Below are volume per atom, density and formation energy of 13 crystals that contain bromine, calculated with HSE06 using the unnamed plane-wave code. The mean atomic mass is not a calculated result. It follows from the formula.

\begin{tabular}{lrrrr}
\hline
crystal & volume per atom (Å³) & density (g/cm³) & formation energy (eV/atom) & mean atomic mass (u) \\
\hline
Cs4Sn4BrCl11 (Pm) & 33.893 & 3.62 & -1.49 & 73.8 \\
CsSrBr3 (Pnma) & 40.418 & 3.78 & -2.24 & 92.0 \\
Cs4Sn4Br5Cl7 (Pm) & 35.791 & 3.84 & -1.43 & 82.7 \\
CsBaBr3 (Pnma) & 42.612 & 3.97 & -2.30 & 102.0 \\
CsIBr2 (R-3m) & 42.590 & 4.09 & -1.12 & 104.9 \\
Cs2Sn2Br5Cl (Pmc2\_1) & 37.803 & 4.12 & -1.36 & 93.8 \\
CsPbBr3 (Pnma) & 39.588 & 4.86 & -1.46 & 116.0 \\
InP2BrO4 (P4/mmm) & 12.818 & 5.19 & -0.85 & 40.1 \\
Ca2AuBrO2 (R-3m) & 19.997 & 5.38 & -2.12 & 64.8 \\
Ba2Fe2Se2Br2O (I4/mmm) & 23.878 & 5.56 & -1.61 & 80.0 \\
CoPtBr6 (R-3) & 25.660 & 5.93 & -0.54 & 91.7 \\
InSb2BrO4 (P4/mmm) & 15.708 & 6.64 & -1.28 & 62.8 \\
InBi2BrO4 (P4/mmm) & 16.822 & 8.35 & -1.28 & 84.6 \\
\hline
\end{tabular}

As a rule, the entries with a larger volume per atom are those with a lower density. The trend does not hold for CsIBr2 and Cs4Sn4BrCl11. Although the volume per atom of CsIBr2 is larger (42.590 Å³ versus 33.893 Å³), its density is higher (4.09 g/cm³ versus 3.62 g/cm³). Heavier atoms account for the difference. With a mean atomic mass of 104.9 u against 73.8 u for Cs4Sn4BrCl11, CsIBr2 ends up denser, although each of its atoms occupies more volume. Another case runs against the tendency. The volume per atom of CoPtBr6 (25.660 Å³) is larger than that of InP2BrO4 (12.818 Å³), whereas the density of CoPtBr6 (5.93 g/cm³) is higher than the density of InP2BrO4 (5.19 g/cm³). CoPtBr6 is the denser of the two even with more volume per atom. The reason is the mass of its atoms, 91.7 u on average compared with 40.1 u for InP2BrO4, because density is mass per atom over volume per atom.